### Volume per atom and maximum atomic spin moment of crystals of two elements

This data set contains 12 crystals of two elements. For each, VASP with PBEsol provides the calculated volume per atom and maximum atomic spin moment.

| crystal | structure | volume per atom (Å³) | max. spin moment of an atom (μB) |
|---|---|---|---|
| TiZn2 | cubic Laves | 14.473 | 0.8 |
| Ni2Pd | CdI2 type | 11.995 | 0.7 |
| Co5Ru3 | P3m1 | 11.614 | 1.6 |
| FeCo | Cmm2 | 10.861 | 2.5 |
| MnNi | Amm2 | 10.707 | 2.1 |
| CoPd | NiAs type | 12.760 | 1.9 |
| Co6Ru | Cmcm | 11.420 | 1.6 |
| MnZn3 | P4/mmm | 13.074 | 2.7 |
| NiCu | P2/m | 10.802 | 0.4 |
| SmY | NiAs type | 31.977 | 5.6 |
| CrP | P6_3/mmc | 15.032 | 1.2 |
| V2Se5 | Pmmn | 24.792 | 0.6 |

In these data, the volume per atom does not follow the maximum atomic spin moment in any clear way. The table's largest maximum atomic spin moment belongs to SmY (5.6 μB), its smallest to NiCu (0.4 μB).